Defect formation energy and density of states near the Fermi level of point defects in crystals that contain niobium

For 19 point defects in crystals that contain niobium, the defect formation energy and density of states near the Fermi level shown below come from calculations with PBE, run in Quantum ESPRESSO.

```json
[
  {"crystal": "Nb5CN4", "crystal structure": "I4/m", "defect": "Nb vacancy (next to 2 C and 4 N), cell of 29 atoms", "defect formation energy (eV)": 0.7, "DOS within 0.4 eV of the Fermi level (states/eV per atom)": 0.288},
  {"crystal": "NbRu3", "crystal structure": "Cu3Au type", "defect": "Ru-on-Nb antisite, cell of 32 atoms", "defect formation energy (eV)": 1.3, "DOS within 0.4 eV of the Fermi level (states/eV per atom)": 1.084},
  {"crystal": "BaSrNb2O6", "crystal structure": "Fm-3m", "defect": "O vacancy, cell of 29 atoms", "defect formation energy (eV)": 6.1, "DOS within 0.4 eV of the Fermi level (states/eV per atom)": 0.328},
  {"crystal": "Nb4CoP", "crystal structure": "P4/mcc", "defect": "Co vacancy, cell of 23 atoms", "defect formation energy (eV)": 2.7, "DOS within 0.4 eV of the Fermi level (states/eV per atom)": 0.972},
  {"crystal": "TaNb3C4", "crystal structure": "P-6m2", "defect": "Ta-on-Nb antisite (site 2 of 2), cell of 32 atoms", "defect formation energy (eV)": 0.0, "DOS within 0.4 eV of the Fermi level (states/eV per atom)": 0.401},
  {"crystal": "NbN", "crystal structure": "WC type", "defect": "Nb vacancy, cell of 53 atoms", "defect formation energy (eV)": 3.4, "DOS within 0.4 eV of the Fermi level (states/eV per atom)": 0.190},
  {"crystal": "NbV2N3", "crystal structure": "P-6m2", "defect": "N vacancy (next to 3 Nb and 3 V), cell of 23 atoms", "defect formation energy (eV)": 3.8, "DOS within 0.4 eV of the Fermi level (states/eV per atom)": 0.379},
  {"crystal": "TiNbSi4", "crystal structure": "Amm2", "defect": "Ti-on-Si antisite (site 3 of 4), cell of 30 atoms", "defect formation energy (eV)": 0.5, "DOS within 0.4 eV of the Fermi level (states/eV per atom)": 0.433},
  {"crystal": "Ta2Nb2CN3", "crystal structure": "P3m1", "defect": "N vacancy (site 1 of 3), cell of 31 atoms", "defect formation energy (eV)": 2.9, "DOS within 0.4 eV of the Fermi level (states/eV per atom)": 0.363},
  {"crystal": "Ta2NbVO8", "crystal structure": "Cmm2", "defect": "Nb-on-Ta antisite (site 1 of 2), cell of 24 atoms", "defect formation energy (eV)": 0.5, "DOS within 0.4 eV of the Fermi level (states/eV per atom)": 0.437},
  {"crystal": "TaNbCo4", "crystal structure": "F-43m", "defect": "Ta-on-Co antisite, cell of 24 atoms", "defect formation energy (eV)": 0.6, "DOS within 0.4 eV of the Fermi level (states/eV per atom)": 1.391},
  {"crystal": "NbMoN2", "crystal structure": "P6_3/mmc", "defect": "Nb-on-Mo antisite, cell of 32 atoms", "defect formation energy (eV)": -1.3, "DOS within 0.4 eV of the Fermi level (states/eV per atom)": 0.299},
  {"crystal": "Ta2NbN3", "crystal structure": "P-6", "defect": "Nb vacancy, cell of 35 atoms", "defect formation energy (eV)": 3.7, "DOS within 0.4 eV of the Fermi level (states/eV per atom)": 0.204},
  {"crystal": "HfTa2NbC3", "crystal structure": "R3m", "defect": "Nb-on-Ta antisite (6-fold site), cell of 28 atoms", "defect formation energy (eV)": 0.1, "DOS within 0.4 eV of the Fermi level (states/eV per atom)": 0.416},
  {"crystal": "TaNbN", "crystal structure": "P31m", "defect": "N vacancy (site 1 of 2), cell of 26 atoms", "defect formation energy (eV)": 3.2, "DOS within 0.4 eV of the Fermi level (states/eV per atom)": 0.509},
  {"crystal": "ZrNbFe4", "crystal structure": "F-43m", "defect": "Nb-on-Fe antisite, cell of 24 atoms", "defect formation energy (eV)": 0.9, "DOS within 0.4 eV of the Fermi level (states/eV per atom)": 1.142},
  {"crystal": "Nb4C3N", "crystal structure": "Fmm2", "defect": "C vacancy (site 1 of 2), cell of 23 atoms", "defect formation energy (eV)": 0.9, "DOS within 0.4 eV of the Fermi level (states/eV per atom)": 0.586},
  {"crystal": "Nb3S4", "crystal structure": "P6_3/m", "defect": "Nb interstitial, cell of 29 atoms", "defect formation energy (eV)": 2.2, "DOS within 0.4 eV of the Fermi level (states/eV per atom)": 0.432},
  {"crystal": "NbVN2", "crystal structure": "Pmma", "defect": "Nb-on-V antisite, cell of 32 atoms", "defect formation energy (eV)": -0.2, "DOS within 0.4 eV of the Fermi level (states/eV per atom)": 0.337}
]
```

Whatever connection there may be between defect formation energy and density of states near the Fermi level, it does not show up in these numbers. The O vacancy in BaSrNb2O6 tops the list for defect formation energy with 6.1 eV, while the Nb-on-Mo antisite in NbMoN2 comes last with -1.3 eV. Energies of the defects, all neutral, are given for atoms exchanged with the pure elements.